Results for crystals of two elements: band gap and mean nearest-neighbour distance

Here we look at 9 crystals of two elements. For each one the table gives band gap and mean nearest-neighbour distance, calculated with PBEsol+U using SIESTA.

| crystal | band gap (eV) | mean nearest-neighbour distance (Å) |
|---|---|---|
| TiO2 (P6_3/mmc) | 3.65 | 1.822 |
| TiO2 (P3_221) | 3.64 | 1.829 |
| MnF2 (P4_2/mnm) | 3.62 | 2.104 |
| TiO2 (P6_222) | 3.60 | 1.825 |
| Ta2O5 (C2/c) | 3.04 | 1.896 |
| CrF3 (R-3c) | 2.70 | 1.927 |
| MnF2 (rutile) | 2.59 | 2.114 |
| Nb2O5 (C2/c) | 2.45 | 1.872 |
| CdO (rock salt) | 0.00 | 2.351 |

Compare the columns for mean nearest-neighbour distance and band gap. Where the mean nearest-neighbour distance is larger, the band gap is mostly smaller. Not every pair fits. Compare MnF2 (P4_2/mnm) (mean nearest-neighbour distance 2.104 Å, band gap 3.62 eV) with Nb2O5 (mean nearest-neighbour distance 1.872 Å, band gap 2.45 eV). The mean nearest-neighbour distance is larger for MnF2 (P4_2/mnm), and yet the band gap is larger. CdO has the largest mean nearest-neighbour distance in the table, 2.351 Å. At the other end, TiO2 (P6_3/mmc) has the smallest mean nearest-neighbour distance, 1.822 Å.